The maximum instantaneous d-shell moment, quasiparticle mass enhancement and maximum lasting d-shell moment in the following table were computed in w2dynamics with PBEsol+DMFT, for 7 crystals that contain platinum. These values were computed on structures that had already been relaxed with PBEsol. The calculations assume a paramagnet at 600 K. I added the mean atomic mass for comparison. It comes from the formula, not from the calculations.

| crystal | structure | max. instantaneous moment of a d shell (μB) | mean atomic mass (u) | mass enhancement | max. lasting moment of a d shell (μB) |
|---|---|---|---|---|---|
| CoPt3 | Cu3Au type | 1.94 | 161.0 | 3.48 | 1.7 |
| Ti2MnAl2FePt2 | P-4m2 | 1.86 | 81.3 | 2.45 | 1.0 |
| Co3Pt | Cu3Au type | 1.67 | 93.0 | 2.37 | 0.9 |
| Cr3Pt | Pm-3n | 2.12 | 87.8 | 1.58 | 0.6 |
| Ni2Pt | CdI2 type | 1.06 | 104.2 | 2.35 | 0.4 |
| Ni2CuPt12 | I4/m | 1.05 | 168.1 | 1.22 | 0.4 |
| NiPt2 | I4/mmm | 1.06 | 149.6 | 1.44 | 0.4 |

Crystals with a larger maximum lasting d-shell moment mostly have a larger quasiparticle mass enhancement as well. This does not hold for Cr3Pt and Ni2Pt. Although Cr3Pt has a larger maximum lasting d-shell moment, 0.6 μB against 0.4 μB, its quasiparticle mass enhancement of 1.58 is smaller than the 2.35 of Ni2Pt. For the 3 crystals that contain nickel, the average quasiparticle mass enhancement is 1.67. For all the others it is 2.47.